Using Quantum ESPRESSO at the rev-vdW-DF2 level, we computed the density, minimum direct gap and mean nearest-neighbour distance of 13 crystals that contain molybdenum. The table collects these results. The mean atomic mass is included for comparison. It is taken from the formula and does not depend on the calculations.

```
crystal           density (g/cm³)  mean atomic mass (u)  minimum direct gap (eV)  mean nearest-neighbour distance (Å)
WMoTe3S (Imm2)                8.1                   116                      0.4                                 2.63
MoTeSe (Pm)                   7.2                   101                      0.8                                 2.61
Mo4Te5S3 (Cm)                 6.8                    93                      0.3                                 2.60
MoTeSe (C2/m)                 7.2                   101                      0.9                                 2.60
Mo2TeSe3 (P3m1)               7.1                    93                      1.0                                 2.57
W3MoTeSe7 (P3m1)              8.7                   111                      1.0                                 2.56
W3MoSe8 (P-6m2)               8.6                   107                      1.3                                 2.54
Mo2TeSe2S (P3m1)              6.7                    85                      0.7                                 2.54
Mo4Se7S (R3m)                 6.6                    81                      1.3                                 2.49
MoSeS (R3m)                   6.0                    69                      1.6                                 2.46
MoSeS (P6_3mc)                6.0                    69                      1.6                                 2.45
W2Mo2SeS7 (P3m1)              6.5                    72                      1.2                                 2.42
WMoS4 (Pmma)                  6.3                    68                      1.5                                 2.41
```

Crystals with a larger mean nearest-neighbour distance mostly have a higher mean atomic mass as well, although this is a tendency rather than a strict rule. Mo4Te5S3 and W3MoSe8 go against this. The mean nearest-neighbour distance is larger for Mo4Te5S3 (2.60 Å) than for W3MoSe8 (2.54 Å), whereas the mean atomic mass of Mo4Te5S3, 93 u, is lower than that of W3MoSe8, 107 u.